Table of defect formation energy and density of states near the Fermi level for point defects in crystals that contain phosphorus

Listed below are 8 point defects in crystals that contain phosphorus with their defect formation energy and density of states near the Fermi level, calculated in GPAW 26.7.0 at the PBE level.

| crystal | crystal structure | defect | defect formation energy (eV) | DOS within 0.4 eV of the Fermi level (states/eV per atom) |
|---|---|---|---|---|
| WP | Pnma | P vacancy, cell of 31 atoms | 3.0 | 0.524 |
| LaRu2P2 | I4/mmm | Ru-on-La antisite, cell of 25 atoms | 3.7 | 0.444 |
| MoP | WC type | P-on-Mo antisite, cell of 36 atoms | 2.2 | 0.430 |
| TaWMo5P7 | P3m1 | Mo vacancy (site 3 of 5), cell of 41 atoms | 2.2 | 0.414 |
| BaPtP | P2_13 | C interstitial, cell of 25 atoms | 2.7 | 0.397 |
| TaP2 | I4/mmm | B interstitial, cell of 28 atoms | 2.8 | 0.379 |
| CaAg2P2 | I4/mmm | Ca-on-Ag antisite, cell of 25 atoms | −0.8 | 0.351 |
| Al2AsP | R-3m | P-on-Al antisite, cell of 52 atoms | 1.1 | 0.318 |

The density of states near the Fermi level and the defect formation energy tend to rise together: where the density of states near the Fermi level is higher, the defect formation energy is mostly higher as well. The tendency does not hold for the P-on-Mo antisite in MoP compared with the B interstitial in TaP2. Although the density of states near the Fermi level of the P-on-Mo antisite in MoP is higher, at 0.430 states/eV per atom against 0.379 states/eV per atom, its defect formation energy of 2.2 eV is lower than the 2.8 eV of the B interstitial in TaP2. The defect formation energy is highest for the Ru-on-La antisite in LaRu2P2, at 3.7 eV, and lowest for the Ca-on-Ag antisite in CaAg2P2, at −0.8 eV. Each defect is neutral, and its energy assumes that atoms are exchanged with the pure elements.